**Films with (0001) faces: surface energy, mean nearest-neighbour distance and density of states near the Fermi level**

The following values of surface energy, mean nearest-neighbour distance and density of states near the Fermi level were obtained by calculation for 10 films with (0001) faces. All calculations used PBEsol as implemented in SIESTA 5.4.2.

```
crystal       crystal structure    film  surface energy (J/m²)  mean nearest-neighbour distance (Å)  DOS within 0.2 eV of the Fermi level (states/eV per atom)
Li2AgP(0001)           P6_3/mmc   7.7 Å                   0.55                               2.5229                                                        0.1
LiAg2(0001)               P-3m1  20.6 Å                   0.94                               2.7183                                                        0.3
Cd(0001)                    hcp   5.6 Å                   0.58                               2.9624                                                        0.3
Au(0001)               P6_3/mmc  16.7 Å                   1.31                               2.8921                                                        0.3
Cu(0001)               P6_3/mmc  14.5 Å                   1.99                               2.5046                                                        0.3
Mg(0001)                   R-3m  20.8 Å                   0.69                               3.1559                                                        0.4
AlCoW(0001)              P3_112   8.5 Å                   2.16                               2.4913                                                        0.7
Zr(0001)                    hcp  15.5 Å                   1.89                               3.0726                                                        1.3
Ru(0001)                    hcp   4.3 Å                   3.08                               2.5208                                                        1.3
Ti3Ag(0001)            P6_3/mmc   7.2 Å                   2.04                               2.8016                                                        1.8
```

Of all entries, Ru(0001) has the highest surface energy (3.08 J/m²) and Li2AgP(0001) the lowest (0.55 J/m²). The data show that a higher surface energy is usually found alongside a higher density of states near the Fermi level. Compared with Cu(0001), Mg(0001) has a higher density of states near the Fermi level, 0.4 states/eV per atom against 0.3 states/eV per atom. Its surface energy, however, is lower: 0.69 J/m² against 1.99 J/m².